**Table of densities of states near the Fermi level for crystals of four elements**

The following 8 crystals of four elements were calculated with r2SCAN+SOC in the unnamed plane-wave code, and the table gives their densities of states near the Fermi level. All calculations used geometries relaxed beforehand with PBE. The mean atomic mass is not a calculated quantity. It follows directly from the chemical formula.

```
crystal             mean atomic mass (u)  DOS within 0.2 eV of the Fermi level (states/eV per atom)
HfTaNb2C3 (R3m)                    83.04                                                      0.471
HfZn2AuPd4 (R-3m)                 116.49                                                      0.470
Zr2Ta2Si3Ge (Pm)                   87.65                                                      0.399
PtSiSnC (P3m1)                     88.47                                                      0.351
HfTiSi2Ge2 (F222)                  71.30                                                      0.333
Ba2ZrNbO6 (P4/mmm)                 55.48                                                      0.238
Sr2TiNbO6 (P4/mmm)                 41.20                                                      0.207
Si4Ge2SnC3 (R3m)                   41.23                                                      0.109
```

In this table the density of states near the Fermi level is highest for HfTaNb2C3 and lowest for Si4Ge2SnC3, with values of 0.471 states/eV per atom and 0.109 states/eV per atom. The density of states near the Fermi level and the mean atomic mass broadly rise together: a higher density of states near the Fermi level usually comes with a higher mean atomic mass. A counterexample is HfTaNb2C3 against PtSiSnC: its density of states near the Fermi level is higher (0.471 states/eV per atom against 0.351 states/eV per atom), but its mean atomic mass of 83.04 u is lower than the 88.47 u of PtSiSnC. A mean density of states near the Fermi level of 0.425 states/eV per atom is found for the 3 crystals that contain hafnium, and one of 0.261 states/eV per atom for the rest.